Table of elastic constant C33, shear modulus, band gap and elastic constant C13, crystals that contain tellurium

Calculations with PBEsol in VASP were carried out for 6 crystals that contain tellurium. The table gives the resulting elastic constant C33, shear modulus, band gap and elastic constant C13.

| crystal | structure | C33 (GPa) | shear modulus (GPa) | band gap (eV) | C13 (GPa) |
|---|---|---|---|---|---|
| AlAgTe2 | P3m1 | 125 | 17 | 0.00 | 41.1 |
| Zn3Hg2Te5 | I-4m2 | 63 | 19 | 0.19 | 38.9 |
| Hg4TeS3 | P3m1 | 86 | 14 | 0.00 | 38.6 |
| Cd5HgTe6 | P3m1 | 71 | 14 | 0.28 | 27.7 |
| ZnAl2Te4 | P-42m | 56 | 22 | 1.45 | 27.0 |
| Ge4TeSe2S | P4/mmm | 184 | 34 | 0.00 | 6.6 |

In most cases, a crystal with a higher elastic constant C33 has a smaller band gap. Cd5HgTe6 and Zn3Hg2Te5 run against this tendency. Cd5HgTe6 has the higher elastic constant C33 of the two (71 GPa against 63 GPa), yet its band gap is larger (0.28 eV against 0.19 eV). As a rule, PBEsol underestimates band gaps in comparison with measurement.